# Crystals of two elements: density of states near the Fermi level and Fermi velocity

The following 9 crystals of two elements are listed with their density of states near the Fermi level and Fermi velocity, as calculated with r2SCAN in the program VASP 6.6.1. The geometries come from an earlier relaxation with PBEsol. The mean atomic mass in the table is not a result of the calculations but follows directly from the chemical formula.

| crystal | structure | DOS within 0.2 eV of the Fermi level (states/eV per atom) | mean atomic mass (u) | mean Fermi velocity (×10⁵ m/s) |
|---|---|---|---|---|
| NiRu | P-3m1 | 1.306 | 79.9 | 2.969 |
| CoSn | R-3m | 0.820 | 88.8 | 3.548 |
| ZrHf3 | Pmm2 | 0.682 | 156.7 | 3.907 |
| Cu3Ir | C2/m | 0.640 | 95.7 | 3.953 |
| TiCu | P4/nmm | 0.559 | 55.7 | 3.965 |
| CoIr2 | CdI2 type | 0.943 | 147.8 | 4.884 |
| Cu3Au | R-3m | 0.285 | 96.9 | 11.223 |
| PtTe | rock salt | 0.473 | 161.3 | 12.200 |
| InCu | R-3m | 0.353 | 89.2 | 12.321 |

Crystals with a higher density of states near the Fermi level tend to have a lower Fermi velocity. One counterexample is CoIr2, whose density of states near the Fermi level of 0.943 states/eV per atom is higher than that of ZrHf3 (0.682 states/eV per atom), although its Fermi velocity, 4.884 ×10⁵ m/s, is higher than the 3.907 ×10⁵ m/s of ZrHf3. The highest Fermi velocity in the table belongs to InCu (12.321 ×10⁵ m/s), the lowest to NiRu (2.969 ×10⁵ m/s).